# Films with (101) faces: mean nearest-neighbour distance and work function

Calculated with PBEsol in SIESTA 5.4.2, the mean nearest-neighbour distance and work function of 9 films with (101) faces are collected in the table below.

```
crystal,crystal structure,film,mean nearest-neighbour distance (Å),work function (eV)
PdPb2(101),I4/mcm,8.9 Å,2.850,3.858
BaMn2AsP(101),–,"7 Å, As at the surface",2.462,3.926
KFe2As2(101),I4/mmm,3.6 Å,2.523,4.142
LaFe2BiP(101),–,"7 Å, Bi at the surface",2.432,4.206
CaCo2SiAs(101),–,"7 Å, Si at the surface",2.326,4.442
CaCo2AsP(101),–,"7 Å, P at the surface",2.328,4.492
NiMo(101),–,"11 Å, Ni at the surface",2.561,4.644
Co2Ni3Mo5(101),–,"11 Å, Co at the surface",2.545,4.758
Ni3Ag2Mo5(101),–,"11 Å, Ag at the surface",2.533,4.998
```

The work function gives no clear indication of the mean nearest-neighbour distance here. Averaged over the 3 crystals that contain molybdenum, the work function comes to 4.800 eV. For the others the mean is 4.178 eV. The work function ranges from 3.858 eV for PdPb2(101) to 4.998 eV for Ni3Ag2Mo5(101).